# Crystals of space group P-4m2 that contain nitrogen: calculated Young's modulus, mean nearest-neighbour distance and longitudinal speed of sound

Calculations with PET-OMat-S+D3(BJ) in UPET 0.3.1 have given us the Young's modulus, mean nearest-neighbour distance and longitudinal speed of sound of 7 crystals of space group P-4m2 that contain nitrogen, which are set out in the table below. The column for mean atomic mass is derived from the formulas alone and required no calculation.

```
crystal  mean atomic mass (u)  Young's modulus (GPa)  mean nearest-neighbour distance (Å)  longitudinal speed of sound (km/s)
YInN2                   57.94                  85.86                                2.213                                 5.2
YGaN2                   46.66                  92.58                                2.073                                 5.8
YScN2                   40.47                 100.31                                2.158                                 6.5
ScInN2                  46.95                 119.79                                2.118                                 6.1
InAlN2                  42.45                 204.55                                1.977                                 7.0
Ga3InN4                 47.50                 225.52                                1.988                                 6.6
InBN2                   38.41                 278.43                                1.781                                 7.4
```

The Young's modulus ranges from 85.86 GPa for YInN2 up to 278.43 GPa for InBN2. The table suggests that a higher longitudinal speed of sound goes, more often than not, with a higher Young's modulus. This tendency does not hold everywhere. YScN2 has a higher longitudinal speed of sound than ScInN2 (6.5 km/s against 6.1 km/s), yet its Young's modulus of 100.31 GPa is lower than the 119.79 GPa of ScInN2. The mean Young's modulus of the 3 crystals that contain yttrium is 92.92 GPa. The crystals that remain have a mean Young's modulus of 207.07 GPa.